### Calculated mean nearest-neighbour distance and formation energy of crystals of two elements

Each of the 10 crystals of two elements in the table was calculated with PET-OMat-S in UPET 0.3.1, and the rows give the resulting mean nearest-neighbour distance and formation energy.

| crystal | structure | mean nearest-neighbour distance (Å) | formation energy (eV/atom) |
|---|---|---|---|
| YS | rock salt | 2.7632 | −2.025 |
| La4Sb3 | I-43d | 3.2342 | −1.137 |
| TiAl3 | P6_3/mmc | 2.7552 | −0.325 |
| Al7Pt | Fm-3m | 2.8067 | −0.232 |
| Nb3Al | Immm | 2.8195 | −0.117 |
| CoCu | P3m1 | 2.4776 | 0.063 |
| MnCo2 | P-3m1 | 2.4227 | 0.072 |
| CoW15 | Pm-3m | 2.7412 | 0.073 |
| MnCu3 | Cmmm | 2.5786 | 0.115 |
| CuIr | CsCl type | 2.5768 | 0.306 |

In the mean nearest-neighbour distance column, the top value is found for La4Sb3 and the bottom value for MnCo2, 3.2342 Å and 2.4227 Å respectively. In most pairs of crystals, the one with the higher formation energy has the smaller mean nearest-neighbour distance. Nb3Al and YS go against this tendency: Nb3Al has the higher formation energy (−0.117 eV/atom against −2.025 eV/atom), yet its mean nearest-neighbour distance is larger, 2.8195 Å against 2.7632 Å.